This record gives calculated c-axis product of resistivity and mean free path, density and lattice parameter c for 11 crystals of space group I4/mmm that contain nitrogen. The calculations were run in VASP 6.6.1 with PBEsol. The mean atomic mass listed was obtained from the formula of each crystal.

```
crystal,c-axis product of resistivity and mean free path (×10⁻¹⁶ Ω m²),density (g/cm³),mean atomic mass (u),c (Å)
Ti3C2N,11.40,5.187,30.3,12.7908
HfTi2N3,20.29,8.649,52.7,12.9841
Zr3CN2,14.54,7.157,52.3,13.8269
Zr3C2N,13.95,6.932,52.0,13.9132
Hf3CN2,15.96,13.701,95.9,13.6364
Zr2HfN3,10.26,9.572,67.2,13.6020
ZrNb2CN2,14.18,7.862,52.8,13.3199
Hf3C2N,13.90,13.314,95.6,13.7149
HfNb2N3,18.10,10.383,67.7,13.3412
ZrTi2N3,16.05,6.162,38.2,13.0158
Zr2TiN3,10.53,6.787,45.4,13.3629
```

The c-axis product of resistivity and mean free path ranged from 10.26 ×10⁻¹⁶ Ω m² for Zr2HfN3 to 20.29 ×10⁻¹⁶ Ω m² for HfTi2N3. No clear relation between the c-axis product of resistivity and mean free path and the lattice parameter c was found in this table.